The following table holds calculated work function and density of states near the Fermi level for 8 films that contain nickel. We run all calculations with LDA in SIESTA. We take the structures from an earlier relaxation with PBEsol.

```
crystal        crystal structure    film  work function (eV)  DOS within 0.2 eV of the Fermi level (states/eV per atom)
Ni2Ir3(100)                 C2/m  11.3 Å               5.480                                                      1.460
TlNi2Se2(101)             I4/mmm  11.0 Å               4.911                                                      0.886
TiAl6Ni(010)                C2/m   5.9 Å               4.262                                                      0.652
NiPtSiGe(010)             Pmc2_1   5.9 Å               4.818                                                      0.616
NiPtSi2(100)              Pmn2_1   7.0 Å               4.960                                                      0.423
Ni2SiGe(100)                P2_1   4.6 Å               4.737                                                      0.409
NiPdSi2(100)              Pmn2_1   5.1 Å               4.603                                                      0.374
NiB(001)                    Cmcm   8.9 Å               5.321                                                      0.285
```

Across the table, density of states near the Fermi level and work function vary without a clear pattern between them. At the top of the range for work function stands Ni2Ir3(100) with 5.480 eV. At the bottom stands TiAl6Ni(010) with 4.262 eV.